## Crystals that contain aluminium compared by volume per atom and density

This entry covers 17 crystals that contain aluminium. Their volume per atom and density come from PET-OMat-S+D3(BJ) calculations run in UPET. Keep in mind that the mean atomic mass comes straight from the formula, not from the calculations.

| crystal | structure | volume per atom (Å³) | mean atomic mass (u) | density (g/cm³) |
|---|---|---|---|---|
| AlO | Immm | 12.595 | 21.5 | 2.8 |
| Al2AsP | Pm | 21.459 | 40.0 | 3.1 |
| AlGa2P3 | Cm | 20.202 | 43.2 | 3.6 |
| AlHO2 | Pa-3 | 6.814 | 15.0 | 3.7 |
| Al4GaIn3As2P6 | Pm | 22.739 | 53.6 | 3.9 |
| GaAl3N4 | P-43m | 10.697 | 25.8 | 4.0 |
| AlSb | wurtzite | 29.154 | 74.4 | 4.2 |
| AlIn3P4 | Pm | 24.076 | 61.9 | 4.3 |
| Al3InAs4 | P-43m | 24.064 | 61.9 | 4.3 |
| Al3InAs4 | Cm | 24.062 | 61.9 | 4.3 |
| Al2GaIn3Se3S3 | Cm | 25.121 | 66.8 | 4.4 |
| Al2InAs3 | P3m1 | 24.579 | 65.6 | 4.4 |
| AlGa2As3 | I-4m2 | 22.889 | 65.2 | 4.7 |
| AlGa2In3Se4S2 | Cm | 25.924 | 74.2 | 4.8 |
| GaAlSb2 | P3m1 | 29.023 | 85.1 | 4.9 |
| ScAl2Ga2InN6 | Cm | 12.182 | 36.4 | 5.0 |
| Al2Ga2InSb5 | R3m | 30.154 | 91.7 | 5.0 |

In general, where the mean atomic mass is higher, the volume per atom is larger too, with some exceptions. AlGa2As3 does not fit this tendency. Its mean atomic mass is higher than that of AlIn3P4 (65.2 u against 61.9 u), yet its volume per atom is smaller (22.889 Å³ against 24.076 Å³).

For the 3 crystals that contain antimony, the mean volume per atom is 29.444 Å³, while the other crystals average 19.814 Å³. The volume per atom ranges from 6.814 Å³ for AlHO2 up to 30.154 Å³ for Al2Ga2InSb5.